### Calculated band gaps of crystals that contain lithium

For 8 crystals that contain lithium, the table gives the band gaps as PBEsol calculations in SIESTA yield them. We take the geometries from an earlier relaxation with LDA. We derive the mean atomic mass from the formula rather than from the calculations.

| crystal | band gap (eV) | mean atomic mass (u) |
|---|---|---|
| LiNbO3 (R-3c) | 2.52 | 30 |
| LiNbO3 (R3c) | 3.39 | 30 |
| LiNbO3 (R-3) | 3.90 | 30 |
| LiNbO3 (C2/m) | 3.48 | 30 |
| LiMg2Ga (Heusler) | 0.00 | 31 |
| LiFeSeS (P3m1) | 0.00 | 43 |
| LiMg2Sn (Cm) | 0.00 | 44 |
| Na2Li2TeSe (P4mm) | 2.13 | 44 |

Crystals with a higher mean atomic mass tend to have a smaller band gap. Na2Li2TeSe and LiMg2Ga run against this trend: Na2Li2TeSe has the higher mean atomic mass (44 u against 31 u), yet its band gap is larger, 2.13 eV against 0.00 eV. A mean band gap of 3.32 eV characterizes the 4 crystals that contain niobium, while the remaining crystals average 0.53 eV.